Volume per atom and formation energy of crystals that contain iridium

For 8 crystals that contain iridium, the table gives volume per atom and formation energy as calculated with PBEsol in VASP.

```
crystal     structure  volume per atom (Å³)  formation energy (eV/atom)
ZrIr2MoSi2     Pmn2_1                 14.83                      -0.880
Al4NiIr2Ru       Cmmm                 12.93                      -0.837
Al2CoIr        I4/mmm                 12.46                      -0.780
Ti3IrSi4           Pm                 14.14                      -0.707
Pt3IrSi3Ge         Pm                 14.97                      -0.691
CoIr2Si6        P-3m1                 14.35                      -0.554
Cs4CuIrC4       P-3m1                 27.82                       0.208
AuIr          WC type                 15.53                       0.429
```

At the top of the range, Cs4CuIrC4 reaches a volume per atom of 27.82 Å³. At the bottom stands Al2CoIr with 12.46 Å³. Crystals with a higher formation energy mostly have a larger volume per atom as well, though not without exceptions. Al2CoIr runs against this: its formation energy is higher than that of ZrIr2MoSi2 (-0.780 eV/atom against -0.880 eV/atom), yet its volume per atom, 12.46 Å³, is smaller than the 14.83 Å³ of ZrIr2MoSi2.